Band gap, electron affinity and ionisation energy across films with (110) faces that contain oxygen, as calculated

Each of the 7 films with (110) faces that contain oxygen in this table has its band gap, electron affinity and ionisation energy from an LAK calculation run in VASP 6.6.1. These calculations start from structures that had already been relaxed with r2SCAN.

```
crystal        crystal structure   film  band gap (eV)  electron affinity (eV)  ionisation energy (eV)
AlPO4(110)                C222_1  5.1 Å           6.55                    2.30                   8.856
Ba2YNbO6(110)              Fm-3m  6.0 Å           2.50                    2.75                   5.247
Nb2O5(110)                  C2/m  3.7 Å           3.01                    4.08                   7.091
TiO2(110)               I4_1/amd  5.3 Å           3.36                    4.25                   7.608
TaAlO4(110)               I4_1md  9.2 Å           3.75                    4.62                   8.371
ZnO(110)               rock salt  9.1 Å           0.54                    4.82                   5.360
HfSnO4(110)               I4_1md  9.6 Å           3.08                    5.16                   8.243
```

No other crystal in the table reaches the ionisation energy of AlPO4(110), 8.856 eV, and none falls below that of Ba2YNbO6(110), 5.247 eV. In most rows, ionisation energy and band gap move together: a higher ionisation energy usually comes with a larger band gap. One pair that goes against it is ZnO(110) and Ba2YNbO6(110). Although ZnO(110) has the higher ionisation energy, 5.360 eV compared with 5.247 eV, its band gap of 0.54 eV is smaller than the 2.50 eV of Ba2YNbO6(110).